This table gives calculated values of the minimum direct gaps for 6 crystals of space group P-4m2 that contain oxygen, obtained with PW91 in SIESTA 5.4.2. The structures used here come from an earlier relaxation with PBEsol. No calculation is involved in the mean atomic mass, which follows from the composition given by the formula.

```
crystal    minimum direct gap (eV)  mean atomic mass (u)
Zr2HfTiO8                      2.4                 44.73
Zr3GeO8                        1.0                 39.52
Zr3HfO8                        4.1                 48.35
Zr3TiO8                        2.3                 37.46
Zr3SiO8                        1.7                 35.81
Zr2HfSiO8                      1.8                 43.08
```

With some exceptions, the crystals with larger minimum direct gaps are also those with higher mean atomic masses. Compare Zr3TiO8 (minimum direct gap 2.3 eV, mean atomic mass 37.46 u) with Zr3GeO8 (minimum direct gap 1.0 eV, mean atomic mass 39.52 u). The minimum direct gap is larger for Zr3TiO8, but the mean atomic mass is lower, contrary to the tendency.